**Defect formation energy and density of states near the Fermi level for a set of point defects in crystals that contain selenium**

Here you will find 17 point defects in crystals that contain selenium with their defect formation energy and density of states near the Fermi level, each value calculated using PBE+D3(BJ) as implemented in GPAW 26.7.0.

| crystal | crystal structure | defect | defect formation energy (eV) | DOS within 0.4 eV of the Fermi level (states/eV per atom) |
|---|---|---|---|---|
| VWSe4 | P-6m2 | W vacancy, cell of 23 atoms | 4.80 | 0.57 |
| Hf2TeSe2S | P3m1 | Te-on-S antisite, +1.2% biaxial strain in the (0001) plane, cell of 24 atoms | 1.38 | 0.17 |
| TaSe2 | P6_3/mmc | O interstitial, cell of 25 atoms | -1.26 | 0.49 |
| HfTeSe | P3m1 | Se vacancy (site 3 of 3), cell of 35 atoms | 4.13 | 0.35 |
| ZrTeSe | P3m1 | Te vacancy, cell of 26 atoms | 2.57 | 0.38 |
| HfTiSe4 | P-3m1 | Ti vacancy, cell of 23 atoms | 5.80 | 0.40 |
| NbWSe2S2 | P3m1 | S vacancy (next to 3 W), cell of 23 atoms | 3.93 | 0.43 |
| HfTiSe2S2 | P2/m | Ti interstitial, cell of 25 atoms | -2.04 | 0.44 |
| TaW2MoSe8 | Pmm2 | Ta-on-W antisite (site 1 of 2), cell of 24 atoms | -0.67 | 0.31 |
| Ta2Se3S | P3m1 | S-on-Se antisite (site 3 of 3), cell of 24 atoms | -0.56 | 0.48 |
| Ta2W2Te3Se5 | P3m1 | Te-on-W antisite (next to 6 Se), cell of 36 atoms | 3.41 | 0.43 |
| ZrHfTe2Se2 | P2/m | Zr vacancy, cell of 23 atoms | 5.06 | 0.37 |
| TaPt3Se7S | P3m1 | S-on-Se antisite (site 5 of 7), cell of 36 atoms | -0.60 | 0.31 |
| TiPt3Se7S | Pm | Se vacancy (site 5 of 7), cell of 23 atoms | 1.95 | 0.33 |
| WMo3Te5Se3 | Pm | Te vacancy (site 3 of 5), cell of 23 atoms | 2.92 | 0.41 |
| Hf2TaSeS5 | P3m1 | Ta-on-Hf antisite (site 2 of 2), cell of 36 atoms | 1.76 | 0.31 |
| NbVSe4 | P-6m2 | V vacancy, cell of 23 atoms | 3.82 | 0.70 |

The highest density of states near the Fermi level in the table belongs to the V vacancy in NbVSe4, at 0.70 states/eV per atom. At the other end, the Te-on-S antisite in Hf2TeSe2S has the lowest density of states near the Fermi level, at 0.17 states/eV per atom. Within this table, the density of states near the Fermi level and the defect formation energy look unrelated.

The defects are neutral, and their energies are for atoms exchanged with the pure elements.